Listed below are 13 crystals of space group P-4m2 that contain tellurium with their lattice parameter a and band gap, as obtained from PBEsol calculations in the unnamed plane-wave code. Mean atomic mass: obtained from the formula, not computed.

| crystal | mean atomic mass (u) | a (Å) | band gap (eV) |
|---|---|---|---|
| Mg4Te3Se | 70 | 4.48 | 2.111 |
| ZnBeTe2 | 82 | 4.12 | 1.618 |
| Zn6Te4SeS | 84 | 4.17 | 1.027 |
| Zn3CdTe4 | 102 | 4.35 | 1.007 |
| Zn6Te3SeS2 | 77 | 4.08 | 0.905 |
| ZnCdTe2 | 108 | 4.43 | 0.828 |
| Cd4Te3Se | 114 | 4.53 | 0.517 |
| CdPbTe2 | 144 | 4.75 | 0.503 |
| Ga3CuP2Te2 | 74 | 4.02 | 0.281 |
| Hf2SiGeTe2 | 119 | 3.69 | 0.000 |
| HfTiTe4 | 123 | 4.84 | 0.000 |
| HgCdTe2 | 142 | 4.60 | 0.000 |
| CdHg3Te4 | 153 | 4.62 | 0.000 |

A larger band gap mostly goes with a lower mean atomic mass in this set. Against the trend, Zn3CdTe4, although its band gap (1.007 eV) is larger than that of Ga3CuP2Te2 (0.281 eV), has a mean atomic mass of 102 u, which is higher than the 74 u of Ga3CuP2Te2. Band gap: 0.503 eV (CdPbTe2) against 0.000 eV (Hf2SiGeTe2). Mean atomic mass: 144 u (CdPbTe2) against 119 u (Hf2SiGeTe2). Here too the band gap of CdPbTe2 is larger and its mean atomic mass is higher, contrary to the tendency. Averaged over the 4 crystals that contain selenium, the band gap is 1.140 eV. Over the others it is 0.471 eV.